The table below lists the mean nearest-neighbour distance and density of 9 crystals that contain oxygen, which I calculated with PET-OMAD-S in UPET.

| crystal | structure | mean nearest-neighbour distance (Å) | density (g/cm³) |
|---|---|---|---|
| ZnO | P4_2/mnm | 1.938 | 5.472 |
| Ba2BiSbO6 | P4/mmm | 2.280 | 7.349 |
| Co4Cu3PtO8 | R-3m | 1.877 | 7.991 |
| HfSiO4 | P-42_1m | 1.834 | 7.487 |
| NaGaSi2O6 | C2/c | 1.731 | 3.848 |
| GeO2 | Cc | 1.747 | 3.550 |
| ZnO | P6_3mc | 1.971 | 5.726 |
| Ca2SO | P4/mmm | 2.639 | 2.890 |
| Y2VAsO8 | I-4m2 | 1.810 | 4.537 |

I could not see any clear link between the mean nearest-neighbour distance and the density in these results. HfSiO4 and Y2VAsO8 had nearly the same mean nearest-neighbour distance (1.834 Å and 1.810 Å) but clearly different density: 7.487 g/cm³ against 4.537 g/cm³. The smallest mean nearest-neighbour distance belonged to NaGaSi2O6 (1.731 Å) and the largest mean nearest-neighbour distance to Ca2SO (2.639 Å).